# Crystals that contain yttrium, calculated maximum zone-centre phonon frequency without LO shift and volume per atom

Below are maximum zone-centre phonon frequency without LO shift and volume per atom of 11 crystals that contain yttrium. All values were calculated with SevenNet-l3i5 in SevenNet 0.13.0.

| crystal | structure | max. phonon at Γ, no LO shift (cm⁻¹) | volume per atom (Å³) |
|---|---|---|---|
| LuY | CsCl type | 103.00 | 31.2 |
| YIn3 | Cu3Au type | 99.06 | 25.2 |
| BaYO3 | Imma | 618.10 | 17.4 |
| LaYSc2O6 | Pm | 648.98 | 13.9 |
| LaYSc2O6 | Cm | 635.52 | 13.6 |
| KYIrO4 | I4mm | 635.26 | 13.6 |
| YGaO3 | P6_3/mmc | 661.18 | 12.8 |
| YGaBN3 | P3m1 | 1047.62 | 11.9 |
| Y2ScAlO6 | P4/mmm | 791.57 | 11.7 |
| NaYMn2O6 | P-6m2 | 686.40 | 11.5 |
| LaYAl2O6 | R32 | 720.47 | 10.8 |

The maximum zone-centre phonon frequency without LO shift and the volume per atom tend to move in opposite directions: a higher maximum zone-centre phonon frequency without LO shift mostly comes with a smaller volume per atom. An exception: YGaBN3 has a higher maximum zone-centre phonon frequency without LO shift than NaYMn2O6 (1047.62 cm⁻¹ against 686.40 cm⁻¹), while its volume per atom is larger (11.9 Å³ against 11.5 Å³). 8 crystals here contain oxygen. Their volume per atom averages 13.2 Å³, against 22.8 Å³ for the others. LuY has the largest volume per atom in the table, 31.2 Å³, and LaYAl2O6 the smallest, 10.8 Å³.